Calculated densities of states near the Fermi level of crystals of space group Immm

We calculate the densities of states near the Fermi level of 7 crystals of space group Immm. We use vdW-DF-cx and run the calculations in SIESTA 5.4.2. The table below shows the results. The crystal structures come from an earlier relaxation with PBEsol. We list the mean atomic mass for comparison. It comes from the formula, not from the calculations.

```
crystal   mean atomic mass (u)  DOS within 0.2 eV of the Fermi level (states/eV per atom)
Pd3Ir2                  140.74                                                        1.4
CoNi2Sn6                 98.73                                                        0.4
CoNi2Ge6                 68.01                                                        0.4
Zr2HfN3                  67.16                                                        0.3
Co4Ni                    58.89                                                        1.1
CoNi2Si6                 38.31                                                        0.1
Al2Ni                    37.55                                                        0.3
```

The density of states near the Fermi level of Pd3Ir2 is 1.4 states/eV per atom. This is the highest value here. The lowest value belongs to CoNi2Si6, at 0.1 states/eV per atom. Crystals with a higher density of states near the Fermi level mostly have a higher mean atomic mass as well. CoNi2Sn6 has a density of states near the Fermi level of 0.4 states/eV per atom and a mean atomic mass of 98.73 u. Co4Ni has a higher density of states near the Fermi level, 1.1 states/eV per atom. Its mean atomic mass, 58.89 u, is nonetheless lower. This pair goes against the trend.